Using the unnamed code with HSEsol, the band gaps were calculated for 12 crystals that contain sulfur. The table below shows what came out. Before these calculations, the crystal structures had been relaxed with PBE. Unlike the other columns, the mean atomic mass needs no calculation of this kind. We can work it out from the formula alone.

\begin{tabular}{lrrr}
\hline
crystal & structure & band gap (eV) & mean atomic mass (u) \\
\hline
ZnS & P6\_3mc & 3.1 & 49 \\
Pb2SeS & R-3m & 0.8 & 131 \\
NbAu3Se3S & R3m & 1.2 & 119 \\
Zr2HfGeS8 & Pmm2 & 0.8 & 58 \\
Zn2Cd3S5 & Cm & 2.2 & 63 \\
Mg2ZrTiS6 & R3 & 2.0 & 38 \\
ZrSn3S8 & R-3m & 1.4 & 59 \\
CsS2O6 & R-3m & 1.8 & 33 \\
LiTi4CuS8 & F-43m & 0.0 & 37 \\
Nb2S5 & Pbam & 0.8 & 49 \\
PdS2 & Pa-3 & 0.0 & 57 \\
La4MgS6O & P6\_3mc & 3.8 & 66 \\
\hline
\end{tabular}

If we compare the band gap with the mean atomic mass, no clear pattern appears. Knowing one of them here does not tell us much about the other.